Mean nearest-neighbour distance, density, bulk modulus and Young's modulus of crystals of space group R3

For each of 11 crystals of space group R3 the table gives mean nearest-neighbour distance, density, bulk modulus and Young's modulus from PET-OMAD-S calculations run in UPET 0.3.1. Some of these crystals exist only on paper, and calculations of this kind do not show which of them can be made.

| crystal | mean nearest-neighbour distance (Å) | density (g/cm³) | bulk modulus (GPa) | Young's modulus (GPa) |
|---|---|---|---|---|
| MgZnSi2O6 | 1.818 | 4.495 | 197 | 260 |
| HfSi5C6 | 1.904 | 4.855 | 194 | 303 |
| TiAg2WO6 | 1.958 | 7.904 | 145 | 87 |
| Mg2TiSnO6 | 1.973 | 4.792 | 154 | 199 |
| Mg2Ge2N3Cl3 | 2.100 | 3.771 | 78 | 86 |
| Ca3Ga3GeSn2H3 | 2.116 | 4.773 | 48 | 68 |
| Li2TaVSe6 | 2.424 | 5.883 | 44 | 43 |
| Ru4Si3Sn | 2.432 | 9.037 | 193 | 226 |
| Nb3AlPtMo3 | 2.554 | 10.252 | 203 | 244 |
| Pd4Si3Ge | 2.558 | 8.466 | 156 | 64 |
| Ta3Nb3GaPt | 2.634 | 13.375 | 184 | 196 |

Nb3AlPtMo3 has the highest bulk modulus in the table (203 GPa), and Li2TaVSe6 has the lowest bulk modulus (44 GPa). On the whole, the Young's modulus is higher for crystals whose bulk modulus is higher. The tendency fails for Nb3AlPtMo3 compared with HfSi5C6. Its bulk modulus is higher (203 GPa against 194 GPa), but its Young's modulus is lower (244 GPa against 303 GPa). The 3 crystals that contain germanium have a mean bulk modulus of 94 GPa, the others one of 164 GPa. For Mg2TiSnO6, the bulk modulus is 154 GPa and the Young's modulus is 199 GPa. For Pd4Si3Ge, they are 156 GPa and 64 GPa. The bulk moduli nearly agree, while the Young's moduli do not.